Here you will find 9 crystals of space group P-62m that contain tellurium together with their formation energy and lattice parameter a. Every value comes from an r2SCAN calculation run in the unnamed plane-wave code.

```
crystal   formation energy (eV/atom)  a (Å)
Rb5AgTe3                     −0.9524  9.816
In5AgTe3                     −0.0265  9.348
Lu5Sc3Te                     −0.3097  8.812
Na5AgTe3                     −0.8083  8.665
Sc8Te                        −0.3321  8.473
Li5AgTe3                     −0.7828  7.943
CoAs6Te2                      0.3739  7.715
HfTiTe2                      −0.7284  6.458
Zr6TeSe5                     −1.3526  6.180
```

The highest formation energy in this set belongs to CoAs6Te2 (0.3739 eV/atom). The lowest belongs to Zr6TeSe5 (−1.3526 eV/atom). Knowing the lattice parameter a of a crystal here tells you little about its formation energy.